Below are 6 crystals that contain tellurium with their band gaps. The values come from calculations with PBE+D3, run in Quantum ESPRESSO. The structures come from an earlier relaxation with r2SCAN+D3(BJ). Note on the mean atomic mass: it is taken from the formula. It was not calculated.

```
crystal    structure  band gap (eV)  mean atomic mass (u)
Bi2Sb4Te9      P-3m1            0.2                 136.9
Bi2Te2Se        R-3m            0.3                 150.4
BiSbTeSe2        R3m            0.5                 123.3
Sb4Te3Se3       P2/m            0.0                 110.7
Sb4Te5Se        C2/m            0.0                 120.4
Ga4Te3Se        P3m1            0.4                  92.6
```

The mean band gap is 0.3 eV for the crystals that contain bismuth. There are 3 of them. The mean for all other crystals is 0.1 eV. The mean atomic mass varies without a clear pattern as the band gap changes.